The table below lists the density and mean nearest-neighbour distance of 14 crystals of four elements, all calculated with rVV10 in the unnamed code.

```
crystal	density (g/cm³)	mean nearest-neighbour distance (Å)
H4CSN2 (P2_1/c)	1.36	1.15
CsCaLiF4 (P4/mmm)	3.05	2.35
Sc3GeSbS7 (P3m1)	3.43	2.61
HfTi2GeS8 (Pmm2)	3.82	2.40
CsLiCdF4 (P4/mmm)	3.92	2.36
KSbTeS (Pmm2)	4.20	2.94
ZrMo2Sn2S10 (P-3m1)	4.35	2.54
SrPbAsI (Pmm2)	4.44	2.97
Ge4TeSe2S (Cm)	4.92	2.59
DySnPBr (R3m)	5.61	2.85
CdSiTe2Se (R3m)	5.80	2.82
SnSb2Te2Se2 (R3m)	5.87	2.98
WMo3Te3Se5 (P3m1)	7.45	2.64
Pt2Mo2Te7Se (Pm)	8.04	2.71
```

Crystals with a higher density mostly have a larger mean nearest-neighbour distance as well, though the trend is not strict. Compare WMo3Te3Se5 with SrPbAsI: the density is higher for WMo3Te3Se5 (7.45 g/cm³ against 4.44 g/cm³), while the mean nearest-neighbour distance is smaller (2.64 Å against 2.97 Å). SnSb2Te2Se2 stands out with the largest mean nearest-neighbour distance in the table (2.98 Å), and H4CSN2 has the smallest mean nearest-neighbour distance (1.15 Å).